# Computed effective hole mass and minimum direct gap for crystals that contain lithium

Each of the 9 crystals that contain lithium in the table was calculated with PBE using GPAW, and the columns give their effective hole mass and minimum direct gap. The geometries entering these calculations come from an earlier relaxation with PBEsol.

| crystal | hole mass (mₑ) | minimum direct gap (eV) |
|---|---|---|
| Li4LaNbN4 (P2/m) | 0.51 | 0.96 |
| Li4YNbN4 (P2/m) | 0.50 | 1.03 |
| LiAlPF (P6_3mc) | 0.29 | 1.70 |
| Li2NbBiO6 (R3) | 2.13 | 1.73 |
| LiCuI2 (Pmn2_1) | 0.70 | 2.06 |
| Li3AlGa2O6 (C2/m) | 1.55 | 4.76 |
| Li2CN2 (I4/mmm) | 1.11 | 5.03 |
| Li4SiO4 (Cmcm) | 2.69 | 5.50 |
| LiCl (rock salt) | 1.34 | 6.50 |

The largest effective hole mass in the table belongs to Li4SiO4 (2.69 mₑ), the smallest to LiAlPF (0.29 mₑ). The effective hole mass and the minimum direct gap go roughly hand in hand: a larger effective hole mass usually comes with a larger minimum direct gap. An exception is found in Li2NbBiO6 and Li2CN2, where the crystal with the larger effective hole mass, Li2NbBiO6 (2.13 mₑ against 1.11 mₑ), has the smaller minimum direct gap, 1.73 eV against 5.03 eV. Taking the 3 crystals that contain oxygen as one group and the rest as another, the mean effective hole mass comes to 2.12 mₑ and 0.74 mₑ. We should keep in mind that such calculations do not show whether every one of these crystals can be made. Some are known only on paper.